The volume per atom and formation energy shown in the table for 7 crystals of two elements are not measured but computed, using PW91 as implemented in VASP 6.6.1.

| crystal | structure | volume per atom (Å³) | formation energy (eV/atom) |
|---|---|---|---|
| TiC | rock salt | 10.19 | −0.9136 |
| Ge3Sn | Fmm2 | 28.66 | 0.1075 |
| V3Au | Pm-3n | 14.48 | −0.0532 |
| NiAs2 | Pa-3 | 16.30 | −0.2451 |
| TaC | rock salt | 11.28 | −0.6551 |
| AgSn2 | fluorite | 26.31 | 0.0424 |
| Ge3N4 | P6_3/m | 13.00 | −0.0020 |

If we order the crystals by volume per atom, we see that those with a larger volume per atom mostly also have a higher formation energy, though not in every case. A counterexample is provided by NiAs2, whose volume per atom of 16.30 Å³ is larger than the 13.00 Å³ of Ge3N4, while its formation energy (−0.2451 eV/atom) is nevertheless lower than the −0.0020 eV/atom of Ge3N4. Of all the crystals in the table, Ge3Sn has the largest volume per atom, at 28.66 Å³, whereas TiC has the smallest volume per atom, at 10.19 Å³.